# Crystals that contain calcium and their calculated median optical transition energy and band gap

Using VASP 6.6.1 with mTASK, we computed the median optical transition energy and band gap of 6 crystals that contain calcium, and the table reports the results. All structures used here were relaxed beforehand with r2SCAN.

```
crystal    median optical transition energy (eV)  band gap (eV)
SrCaSn2O6                                   11.5            3.1
SrCaZr2O6                                   10.3            4.9
CaMg2PN                                      5.8            1.7
CaMg2AsN                                     5.5            1.4
CaMg2SbN                                     4.9            1.2
CaMg2BiN                                     4.7            0.9
```

- The band gap and the median optical transition energy broadly rise together: a larger band gap usually goes with a higher median optical transition energy.
- An example that departs from the trend is SrCaZr2O6. Its band gap of 4.9 eV lies above the 3.1 eV of SrCaSn2O6, yet its median optical transition energy is lower: 10.3 eV against 11.5 eV.
- The highest median optical transition energy in the table belongs to SrCaSn2O6 (11.5 eV), and the lowest to CaMg2BiN (4.7 eV).
- The median optical transition energy falls steadily through the series CaMg2PN 5.8 eV, CaMg2AsN 5.5 eV, CaMg2SbN 4.9 eV, CaMg2BiN 4.7 eV, in which one element moves down its group.